This table gives calculated mean nearest-neighbour distance, density and formation energy for 10 crystals of space group P-3m1 that contain copper. The method is AM05, and the calculations were done in VASP.

```
crystal,mean nearest-neighbour distance (Å),density (g/cm³),formation energy (eV/atom)
In4Cu7Pd,2.614,9.491,-0.0479
In4NiCu7,2.612,9.301,0.0139
In4CoCu7,2.608,9.335,0.0648
In4Cu7Au,2.607,10.103,0.0263
Cu5AgSn6,2.598,8.310,-0.0468
Cu5AuSn6,2.598,8.968,-0.0911
Cu5PdSn6,2.597,8.525,-0.1452
LiLaCu2P2,2.492,5.931,-0.8398
Li2LaYCu4P4,2.463,5.704,-0.8373
LiYCu2P2,2.439,5.449,-0.8371
```

Among these crystals, In4Cu7Pd has the largest mean nearest-neighbour distance (2.614 Å) and LiYCu2P2 the smallest mean nearest-neighbour distance (2.439 Å). There is a broad trend in the table. A larger mean nearest-neighbour distance tends to go with a higher density, though not in every case. In4NiCu7 and In4Cu7Au go against this. Although In4NiCu7 has the larger mean nearest-neighbour distance of the two (2.612 Å and 2.607 Å), its density of 9.301 g/cm³ is lower than the 10.103 g/cm³ of In4Cu7Au.